Computed mean nearest-neighbour distance, density, formation energy and band gap for crystals that contain aluminium

The data set covers 17 crystals that contain aluminium. For each of them it gives the mean nearest-neighbour distance, density, formation energy and band gap, calculated with revTPSS using VASP 6.6.1.

```
crystal             mean nearest-neighbour distance (Å)  density (g/cm³)  formation energy (eV/atom)  band gap (eV)
ScAlAg2 (Heusler)                                2.8256              6.9                      −0.335           0.00
TaAl (Cmmm)                                      2.8042             10.5                      −0.221           0.00
NbAl (Cmmm)                                      2.8031              6.0                      −0.302           0.00
AlSb (Cmcm)                                      2.7962              5.4                       0.006           0.00
NbAl3 (I4/mmm)                                   2.7409              4.6                      −0.355           0.00
AlCu2Rh (P4/mmm)                                 2.5243              8.6                      −0.434           0.00
Al4NiPtRu2 (R-3m)                                2.5154              9.0                      −0.779           0.00
AlGaNi2 (P4/mmm)                                 2.4781              7.6                      −0.570           0.00
Al3In2As3P2 (Imm2)                               2.4624              4.1                      −0.349           1.41
AlGa4As5 (I-4)                                   2.4564              4.9                      −0.339           0.96
Al2SbP (P3m1)                                    2.4558              3.5                      −0.251           0.46
YAl2InN4 (Cmmm)                                  2.2360              5.7                      −0.701           0.92
AlMoN2 (P-3m1)                                   2.0604              6.8                      −0.758           0.00
Ca2TaAlO6 (P4/mmm)                               2.0454              5.4                      −3.024           1.60
LaYAl2O6 (I-42m)                                 2.0027              5.9                      −3.390           3.61
Mg2TaAlO6 (P4/mmm)                               1.9901              5.2                      −2.508           1.76
Al3InO6 (R3)                                     1.9027              5.1                      −2.672           3.58
```

On the whole, band gap and mean nearest-neighbour distance move in opposite directions: where the band gap is larger, the mean nearest-neighbour distance tends to be smaller. For Al3In2As3P2 and AlMoN2 the tendency is reversed: band gap 1.41 eV against 0.00 eV, mean nearest-neighbour distance 2.4624 Å against 2.0604 Å, so Al3In2As3P2 has the larger band gap but the larger mean nearest-neighbour distance.